All values in the table below are results of calculations with r2SCAN in the unnamed plane-wave code. They give the band gap, mean nearest-neighbour distance, surface energy and electron affinity of 9 films with (100) faces that contain oxygen.

| crystal | crystal structure | film | band gap (eV) | mean nearest-neighbour distance (Å) | surface energy (J/m²) | electron affinity (eV) |
|---|---|---|---|---|---|---|
| CO2(100) | P4_12_12 | 9.9 Å | 5.45 | 1.314 | 0.133 | 3.19 |
| SnSiO4(100) | I-4 | 5.3 Å | 3.20 | 1.692 | 0.659 | 4.84 |
| TeO2(100) | P4_12_12 | 7.3 Å | 3.43 | 1.871 | 0.435 | 2.59 |
| SrTiO3(100) | I4/mcm | 5.5 Å | 3.54 | 1.960 | 1.067 | 2.17 |
| ZrO2(100) | Pca2_1 | 7.9 Å | 4.05 | 2.023 | 1.409 | 3.54 |
| Sr2GaSbO6(100) | I4/m | 11.0 Å | 1.59 | 2.032 | 1.391 | 4.66 |
| Sr2HfSnO6(100) | I4/m | 8.7 Å | 3.09 | 2.106 | 1.402 | 3.13 |
| Sr3SiO(100) | Pnma | 14.1 Å | 0.27 | 2.644 | 0.642 | 1.57 |
| BaSrCa2Sb2O(100) | I4mm | 4.8 Å | 0.96 | 2.712 | 0.742 | 1.47 |

A larger band gap goes, as a rule, with a smaller mean nearest-neighbour distance. Of ZrO2(100) and SnSiO4(100), it is ZrO2(100) that has the larger band gap (4.05 eV, against 3.20 eV for SnSiO4(100)). Its mean nearest-neighbour distance, however, is larger: 2.023 Å against 1.692 Å. The mean nearest-neighbour distance ranges from 1.314 Å for CO2(100) to 2.712 Å for BaSrCa2Sb2O(100).